VASP 6.6.1 calculations with PBE give the density and volume per atom listed here for 15 crystals of space group P6/mmm. Mean atomic mass is fixed by the formula, so it is not a result of these calculations.

```
crystal	density (g/cm³)	volume per atom (Å³)	mean atomic mass (u)
Ga3Ir2	8.28	23.82	118.7
GeSbTe3	4.85	39.55	115.4
Hf4H3	8.66	19.63	102.4
BaBi2O3	8.56	19.51	100.5
Te2O	6.90	21.75	90.4
Sn2TeO3	7.36	15.54	68.8
Ti2Ge	5.93	15.71	56.1
BeSe2	4.86	19.00	55.7
Be2Cd	5.45	13.26	43.5
Al3B2Sb	3.82	16.26	37.4
NaCa2	1.36	41.91	34.4
Al2B2As	3.31	15.10	30.1
InH3	5.09	9.61	29.5
BeAl2	2.42	14.40	21.0
SiC2F	2.85	10.34	17.8
```

Where the volume per atom is larger, the mean atomic mass is usually higher too. An exception: NaCa2 has a larger volume per atom than BaBi2O3 (41.91 Å³ against 19.51 Å³), while its mean atomic mass is lower (34.4 u against 100.5 u). Volume per atom ranges from 9.61 Å³ for InH3 to 41.91 Å³ for NaCa2.